# Defect formation energy, outward shift of the neighbours and maximum shift of a host atom of carbon vacancies

Below are the defect formation energy, outward shift of the neighbours and maximum shift of a host atom of 16 carbon vacancies. Each value comes from a PET-OMAD-S calculation carried out in UPET 0.3.1.

| crystal | crystal structure | defect | defect formation energy (eV) | mean outward shift of neighbours (Å) | max. shift of a host atom (Å) |
|---|---|---|---|---|---|
| SiC | P6_3mc | C vacancy (site 2 of 3), cell of 47 atoms | 3.275 | 0.07 | 0.08 |
| Nb2AlC | P6_3/mmc | C vacancy, cell of 31 atoms | 2.501 | 0.01 | 0.02 |
| TiMoC | P3m1 | C vacancy, cell of 26 atoms | 2.374 | 0.04 | 0.10 |
| Zr2HfCN2 | Immm | C vacancy, cell of 29 atoms | 1.875 | 0.07 | 0.08 |
| ZrHf7C8 | P4/mmm | C vacancy (site 3 of 4), cell of 31 atoms | 1.569 | 0.07 | 0.09 |
| MoC | WC type | C vacancy, cell of 35 atoms | 1.472 | 0.02 | 0.03 |
| NbCr2Al2MoC2 | P3m1 | C vacancy (next to 3 Cr and 3 Mo), cell of 31 atoms | 1.109 | -0.06 | 0.07 |
| Hf2TiC3 | I4/mmm | C vacancy (next to 2 Hf and 4 Ti), cell of 29 atoms | 0.707 | 0.14 | 0.17 |
| Si5SnC6 | Cm | C vacancy (site 1 of 6), cell of 35 atoms | 0.683 | -0.01 | 0.20 |
| TiTaNbC3 | I4mm | C vacancy (next to 1 Nb, 4 Ta and 1 Ti), cell of 29 atoms | 0.655 | 0.08 | 0.09 |
| Ta2NbC3 | P-3m1 | C vacancy (next to 6 Ta), cell of 23 atoms | 0.501 | 0.05 | 0.05 |
| TaNbC2 | Pmma | C vacancy (next to 4 Nb and 2 Ta), cell of 31 atoms | 0.495 | 0.05 | 0.09 |
| SiSn3C4 | P-43m | C vacancy, cell of 31 atoms | 0.363 | 0.03 | 0.33 |
| TaNb2C3 | I4/mmm | C vacancy (next to 2 Nb and 4 Ta), cell of 29 atoms | 0.290 | 0.08 | 0.09 |
| Si2GeC | Pm | C vacancy (next to 3 Ge and 1 Si), cell of 31 atoms | -0.124 | -0.22 | 1.54 |
| Si7C3 | R3m | C vacancy (site 3 of 3), cell of 29 atoms | -0.869 | -0.25 | 1.38 |

Knowing the outward shift of the neighbours of one of these crystals tells us little about its defect formation energy. All defects considered here are neutral, with energies given for atoms exchanged with the pure elements.